### Values of defect formation energy and maximum shift of a host atom across point defects in crystals that contain tantalum

What follows are 10 point defects in crystals that contain tantalum with their defect formation energy and maximum shift of a host atom. Every value comes from our own PBE+D3(BJ) calculations in VASP 6.6.1.

| crystal | crystal structure | defect | defect formation energy (eV) | max. shift of a host atom (Å) |
|---|---|---|---|---|
| TiTaSnS6 | P3m1 | Ti interstitial, cell of 37 atoms | −1.9 | 0.28 |
| TaWSe3S | P3m1 | Ta-on-W antisite, cell of 24 atoms | −0.9 | 0.04 |
| TaNbPdS6 | Cm | Nb interstitial, cell of 28 atoms | −0.9 | 0.13 |
| TaNbTe2S2 | P-6m2 | Nb interstitial, cell of 25 atoms | −0.7 | 0.19 |
| TaMo3Te2S6 | P-6m2 | Ta-on-Mo antisite (next to 6 Te), cell of 36 atoms | 0.1 | 0.06 |
| TaWMo2Se8 | Pmm2 | W-on-Mo antisite (site 1 of 2), cell of 24 atoms | 0.4 | 0.02 |
| TaWSeS3 | P3m1 | W-on-Ta antisite, cell of 24 atoms | 0.7 | 0.03 |
| Hf2TaSeS5 | P3m1 | S vacancy (site 5 of 5), cell of 35 atoms | 3.4 | 0.41 |
| TaSnS4 | P2/m | Ta vacancy, cell of 23 atoms | 4.6 | 0.81 |
| Ti3TaSe8 | P-3m1 | Ti vacancy (site 1 of 2), cell of 35 atoms | 5.8 | 0.13 |

In this table, the maximum shift of a host atom and the defect formation energy show no clear relation to each other. No crystal in the table has a defect formation energy above that of the Ti vacancy in Ti3TaSe8 (5.8 eV) or below that of the Ti interstitial in TiTaSnS6 (−1.9 eV).

All defects here are neutral. Their energies refer to atoms exchanged with the pure elements.